**Density of states near the Fermi level, work function, surface energy and mean nearest-neighbour distance of films with (001) faces**

The following table gives the density of states near the Fermi level, work function, surface energy and mean nearest-neighbour distance of 9 films with (001) faces, as calculated with WC in SIESTA.

```json
[
  {"crystal": "TiAl2(001)", "crystal structure": "I4_1/amd", "film": "6.0 Å", "DOS within 0.2 eV of the Fermi level (states/eV per atom)": 0.439, "work function (eV)": 4.0, "surface energy (J/m²)": 1.842, "mean nearest-neighbour distance (Å)": 2.7324},
  {"crystal": "AgW2(001)", "crystal structure": "Fmmm", "film": "13.9 Å", "DOS within 0.2 eV of the Fermi level (states/eV per atom)": 0.836, "work function (eV)": 5.5, "surface energy (J/m²)": 4.180, "mean nearest-neighbour distance (Å)": 2.7056},
  {"crystal": "VNi2(001)", "crystal structure": "Immm", "film": "7.5 Å", "DOS within 0.2 eV of the Fermi level (states/eV per atom)": 1.409, "work function (eV)": 4.5, "surface energy (J/m²)": 3.405, "mean nearest-neighbour distance (Å)": 2.4593},
  {"crystal": "PdSi(001)", "crystal structure": "Pnma", "film": "12.3 Å", "DOS within 0.2 eV of the Fermi level (states/eV per atom)": 0.438, "work function (eV)": 4.6, "surface energy (J/m²)": 1.890, "mean nearest-neighbour distance (Å)": 2.4337},
  {"crystal": "Al2CoNi(001)", "crystal structure": "P2_1", "film": "13.7 Å", "DOS within 0.2 eV of the Fermi level (states/eV per atom)": 0.725, "work function (eV)": 4.3, "surface energy (J/m²)": 2.825, "mean nearest-neighbour distance (Å)": 2.3771},
  {"crystal": "FeCo(001)", "crystal structure": "Cmme", "film": "7.9 Å", "DOS within 0.2 eV of the Fermi level (states/eV per atom)": 1.297, "work function (eV)": 4.6, "surface energy (J/m²)": 3.108, "mean nearest-neighbour distance (Å)": 2.3756},
  {"crystal": "MoO2(001)", "crystal structure": "P4_2/mnm", "film": "4.0 Å", "DOS within 0.2 eV of the Fermi level (states/eV per atom)": 0.287, "work function (eV)": 3.2, "surface energy (J/m²)": 1.762, "mean nearest-neighbour distance (Å)": 1.9243},
  {"crystal": "VO2(001)", "crystal structure": "P4_2/mnm", "film": "5.4 Å", "DOS within 0.2 eV of the Fermi level (states/eV per atom)": 0.699, "work function (eV)": 5.0, "surface energy (J/m²)": 1.319, "mean nearest-neighbour distance (Å)": 1.7935},
  {"crystal": "CrO2(001)", "crystal structure": "P4_2/mnm", "film": "7.2 Å", "DOS within 0.2 eV of the Fermi level (states/eV per atom)": 0.141, "work function (eV)": 5.8, "surface energy (J/m²)": 1.907, "mean nearest-neighbour distance (Å)": 1.7775}
]
```

Crystals with a higher surface energy generally also had a higher density of states near the Fermi level. This did not hold for CrO2(001) and VO2(001). The surface energy of CrO2(001), 1.907 J/m², exceeded that of VO2(001), 1.319 J/m², but the density of states near the Fermi level of CrO2(001) was lower, at 0.141 states/eV per atom against 0.699 states/eV per atom. The highest surface energy in the table was found for AgW2(001) (4.180 J/m²), the lowest for VO2(001) (1.319 J/m²). Separating the 3 crystals that contain oxygen from the others gave a mean surface energy of 1.663 J/m² for the former and 2.875 J/m² for the latter.